Listed below are work function and density of states near the Fermi level for 9 sheets that contain sulfur. None of the values is measured, since all come from rev-vdW-DF2 calculations in VASP 6.6.1. The geometries used here come from an earlier relaxation with PBE+D3(BJ).

```
crystal           form  work function (eV)  DOS within 0.2 eV of the Fermi level (states/eV per atom)
NbS2          4 layers               6.322                                                      0.853
ScNbS4    single layer               6.245                                                      0.110
VS2           2 layers               6.192                                                      0.478
TaMoS4        2 layers               6.180                                                      0.451
NbWS4     single layer               6.073                                                      0.467
NbVSnS6       2 layers               6.025                                                      0.443
TaNbPdS6      2 layers               5.707                                                      0.164
TaS2          4 layers               5.310                                                      0.490
ReMoS4        2 layers               4.644                                                      0.464
```

The work function and the density of states near the Fermi level do not appear to be related in any clear way in these data. NbS2 shows the highest density of states near the Fermi level in the table, with 0.853 states/eV per atom. ScNbS4 lies at the other end, with 0.110 states/eV per atom. The work function is almost identical for ScNbS4 (6.245 eV) and TaMoS4 (6.180 eV). The density of states near the Fermi level, by contrast, is 0.110 states/eV per atom for ScNbS4 and 0.451 states/eV per atom for TaMoS4.